**Calculated maximum atomic spin moment and Fermi velocity of crystals of space group P4/mmm**

For 7 crystals of space group P4/mmm, we worked out the maximum atomic spin moment and Fermi velocity. The method was PBE, and the program was FLEUR. The table shows the values. The structures used here come from an earlier relaxation with PBEsol.

| crystal | max. spin moment of an atom (μB) | mean Fermi velocity (×10⁵ m/s) |
|---|---|---|
| NbCrN2 | 2.27 | 6.148 |
| MnGa2Ir | 2.40 | 5.652 |
| Co3Cu | 1.65 | 2.940 |
| CaEu | 6.89 | 2.335 |
| Eu2TeS | 6.78 | 1.432 |
| Ce2TeS | 0.76 | 0.977 |
| Er2ZnSi | 2.43 | 0.343 |

We see no clear link between the Fermi velocity and the maximum atomic spin moment here. In the table, the Fermi velocity ranges from 0.343 ×10⁵ m/s for Er2ZnSi to 6.148 ×10⁵ m/s for NbCrN2. So NbCrN2 has the highest Fermi velocity and Er2ZnSi the lowest Fermi velocity.